Calculations with GLLB-SC in GPAW supplied the effective electron mass and band gap shown here for 10 crystals that contain nitrogen. All crystal structures had been relaxed with PBE before these calculations.

```
crystal,structure,electron mass (mₑ),band gap (eV)
Zr3Si3N8,C2,0.79,3.403
Hf3Si3N8,Imm2,0.56,3.038
SiGeN2O,Cc,0.44,5.957
HfSi5N8,I-4,0.40,5.424
SiGeSnN4,P2_1/m,0.28,2.997
Al2GaN3,Cm,0.27,4.952
SiGe4SnN8,P1,0.22,2.629
ScGaN2,C2/m,0.22,2.807
SrZn2N2,P-3m1,0.14,1.395
Sn3N4,I-43d,0.12,0.981
```

Values of effective electron mass range from 0.12 mₑ for Sn3N4 up to 0.79 mₑ for Zr3Si3N8. Effective electron mass and band gap tend to rise together here: where the effective electron mass is larger, the band gap is usually larger too.

Zr3Si3N8 and SiGeN2O run against this tendency: Zr3Si3N8 has the larger effective electron mass of the two (0.79 mₑ against 0.44 mₑ), yet its band gap is smaller (3.403 eV against 5.957 eV). The 6 crystals that contain silicon have a mean effective electron mass of 0.45 mₑ, the others one of 0.19 mₑ.

Whether every one of these crystals can be made is not shown by calculations like these, and some exist only on paper.